**A comparison of volume per atom, density and formation energy among crystals of space group P3m1 that contain sulfur**

For 16 crystals of space group P3m1 that contain sulfur, the volume per atom, density and formation energy were calculated with r2SCAN+D3(BJ) using VASP, and the results are collected in the following table.

```
crystal	volume per atom (Å³)	density (g/cm³)	formation energy (eV/atom)
Al8Se5S3	23.6	3.10	-0.8930
ScInS3	24.3	3.50	-1.3455
AlSnPS	24.3	3.57	-0.4774
K4Ga4Se7S	29.4	3.60	-0.1561
Na4Ga4Se7S	25.6	3.87	-0.1929
Zr2SeS3	23.3	4.24	-1.5925
Ga3In5S8	24.4	4.42	-0.7419
SnSeS	24.5	5.18	-0.5139
MoSnSeS3	20.7	5.21	-0.5108
GaTlS2	24.1	5.83	-0.4893
MoSeS	19.1	5.99	-0.8950
TaNbSeS3	20.2	6.16	-1.1873
TiWSe2S2	19.8	6.34	-1.0178
TaMoSe2S2	20.0	6.92	-0.9547
WMoSe2S2	19.1	7.26	-0.8465
Re2TeSeS2	20.0	8.89	-0.1738
```

For TaNbSeS3 and Re2TeSeS2, the volume per atom takes almost the same value (20.2 Å³ and 20.0 Å³), whereas the density clearly does not (6.16 g/cm³ and 8.89 g/cm³). In these crystals, a larger volume per atom generally goes along with a lower density. Comparing SnSeS with Al8Se5S3 shows a departure from the tendency: SnSeS has the larger volume per atom (24.5 Å³ versus 23.6 Å³) but the higher density (5.18 g/cm³ versus 3.10 g/cm³). Density is the mean atomic mass divided by the volume per atom. For SnSeS the volume per atom is larger than for Al8Se5S3, but the mean atomic mass is larger still in proportion, 76.58 u against 44.18 u. This is why SnSeS is the denser crystal. A further exception is found in Na4Ga4Se7S and ScInS3. With 25.6 Å³, Na4Ga4Se7S has a larger volume per atom than ScInS3, which has 24.3 Å³, but the density of Na4Ga4Se7S, 3.87 g/cm³, is higher than the 3.50 g/cm³ of ScInS3. The higher density of Na4Ga4Se7S compared with ScInS3 comes from its heavier atoms, with a mean atomic mass of 59.73 u against 51.19 u. This outweighs the larger volume per atom of Na4Ga4Se7S, since density is mean atomic mass divided by volume per atom. The 4 crystals that contain gallium have a mean volume per atom of 25.9 Å³, while the mean for the remaining crystals is 21.6 Å³.

Some of these crystals exist only on paper, and calculations of this kind do not reveal whether they can be made.